Crystals of four elements: computed density, formation energy and volume per atom

For 13 crystals of four elements we compute the density, formation energy and volume per atom with r2SCAN in the unnamed plane-wave code. The table gives the values. The formula fixes the mean atomic mass, so this column is not a calculated result.

```
crystal,density (g/cm³),formation energy (eV/atom),mean atomic mass (u),volume per atom (Å³)
Ta2NbWO8 (P-1),9.17,-2.5862,63.89,11.56
Ba3ZrPb2O9 (P4/mmm),7.61,-2.4676,70.77,15.45
ZrTiNb2B8 (Cmmm),6.11,-0.9204,34.28,9.32
Ta3Mo3CN5 (P2),12.04,-0.8366,76.06,10.49
Mg3Be2CdTe6 (Cm),4.48,-0.7276,80.75,29.96
In4CdAs4Te (R3m),5.58,-0.4016,99.90,29.72
ZnSn2Pb3Te6 (C2/m),7.24,-0.3544,140.83,32.29
TaCuAg2Te4 (P-42m),6.52,-0.2967,121.33,30.89
Ti2WMoSi4 (Pmm2),6.84,-0.2895,60.98,14.80
FeAg2GeSe4 (Pmn2_1),5.53,-0.2729,82.51,24.76
Ge2Pb2Te3Se (Pmmm),7.11,-0.2214,127.68,29.82
NiCuAgSn (R3m),9.54,0.0973,87.20,15.17
Si3Ge3Sn2C2 (R3m),4.87,0.4710,56.36,19.20
```

The volume per atom spans from 9.32 Å³ for ZrTiNb2B8 to 32.29 Å³ for ZnSn2Pb3Te6. The volume per atom and the mean atomic mass tend to move together: where the volume per atom is larger, the mean atomic mass is usually higher too. A comparison of Si3Ge3Sn2C2 and Ta3Mo3CN5 runs against this tendency. Si3Ge3Sn2C2 has the larger volume per atom of the two (19.20 Å³ against 10.49 Å³), while its mean atomic mass (56.36 u) is lower than that of Ta3Mo3CN5 (76.06 u). A further exception appears for Mg3Be2CdTe6 and In4CdAs4Te. Although Mg3Be2CdTe6 has the larger volume per atom, with 29.96 Å³ against 29.72 Å³ for In4CdAs4Te, the calculation gives Mg3Be2CdTe6 a mean atomic mass of 80.75 u, which is lower than the 99.90 u of In4CdAs4Te. The mean volume per atom is 30.54 Å³ among the 5 crystals that contain tellurium and 15.09 Å³ among the others.

These calculations do not show whether all of these crystals can be made, and some of them exist only on paper.